# Computed basal-plane phonon-limited resistivity at 300 K and maximum zone-centre phonon frequency without LO shift of crystals of space group I4/mmm that contain copper

For 8 crystals of space group I4/mmm that contain copper, the basal-plane phonon-limited resistivity at 300 K and maximum zone-centre phonon frequency without LO shift were calculated with PBEsol, using the unnamed plane-wave code, and are given in the following table.

| crystal | basal-plane phonon-limited resistivity at 300 K (μΩ cm) | max. phonon at Γ, no LO shift (cm⁻¹) |
|---|---|---|
| Ta2CuRh | 22 | 208 |
| CuRuW2 | 37 | 235 |
| Cu2Ir | 8 | 244 |
| Cu3Pd | 2 | 252 |
| Nb2CuRu | 30 | 253 |
| Ti2Cu | 26 | 295 |
| Al3Cu | 5 | 343 |
| HfCu2Si2 | 23 | 541 |

The basal-plane phonon-limited resistivity at 300 K ranges from 2 μΩ cm for Cu3Pd to 37 μΩ cm for CuRuW2. Within this table, the basal-plane phonon-limited resistivity at 300 K and the maximum zone-centre phonon frequency without LO shift show no clear relation.